**Calculated minimum optical phonon frequency, minimum direct gap and birefringence of crystals that contain tungsten**

For 7 crystals that contain tungsten we have calculated the minimum optical phonon frequency, minimum direct gap and birefringence with PBE, using VASP 6.6.1, and the results are collected in the following table.

<table>
<tr><th>crystal</th><th>structure</th><th>min. optical phonon at Γ (cm⁻¹)</th><th>minimum direct gap (eV)</th><th>birefringence, extraordinary less ordinary index</th></tr>
<tr><td>WN2</td><td>Fd-3m</td><td>78.26</td><td>0.7</td><td>0.000</td></tr>
<tr><td>RbSrLaWO6</td><td>F-43m</td><td>-156.47</td><td>2.6</td><td>0.000</td></tr>
<tr><td>LiNbWO6</td><td>R3</td><td>113.18</td><td>2.8</td><td>-0.072</td></tr>
<tr><td>Ba2MgWO6</td><td>Fm-3m</td><td>112.47</td><td>2.9</td><td>0.000</td></tr>
<tr><td>Ba2CaWO6</td><td>I4/m</td><td>23.37</td><td>2.9</td><td>0.016</td></tr>
<tr><td>Li2WGeO6</td><td>R-3</td><td>-59.99</td><td>3.1</td><td>0.105</td></tr>
<tr><td>La2WO6</td><td>R-3</td><td>64.86</td><td>3.1</td><td>0.150</td></tr>
</table>

Crystals with a larger minimum direct gap tend to have a higher birefringence as well, though the rule is not without exceptions. One departure from the rule is found in LiNbWO6, whose minimum direct gap of 2.8 eV is larger than the 0.7 eV of WN2, while its birefringence of -0.072 is lower than the 0.000 of WN2. A minus sign in front of a phonon frequency in this table marks it as imaginary, and an imaginary frequency shows that this form of the structure is not stable.